Computed band gaps across a set of crystals that contain sulfur

This table reports the band gaps of 11 crystals that contain sulfur, calculated with PBE using VASP 6.6.1. Structural relaxation had been carried out separately with PBEsol, prior to the calculations reported here. Unlike the other columns, the mean atomic mass comes from the formula alone, not from the calculations.

```
crystal	structure	band gap (eV)	mean atomic mass (u)
Pb5Te2Se2S	R3m	0.43	148.1
Pb4Se3S	Pmmm	0.19	137.2
Zn2TeS	P3m1	0.34	72.6
PdSeS	Pca2_1	0.00	72.5
Ag5PS4ICl	Pm	1.23	71.7
GeSeS	Cc	1.84	61.2
PbSO3	P2_1/m	3.36	57.5
Nb4P4SeS3	C2	0.00	55.9
PdMoS4	Imma	0.00	55.1
ZrZnCu2S4	I-42m	1.09	51.5
TiS	WC type	0.00	40.0
```

Here the mean atomic mass and the band gap appear to be largely unrelated.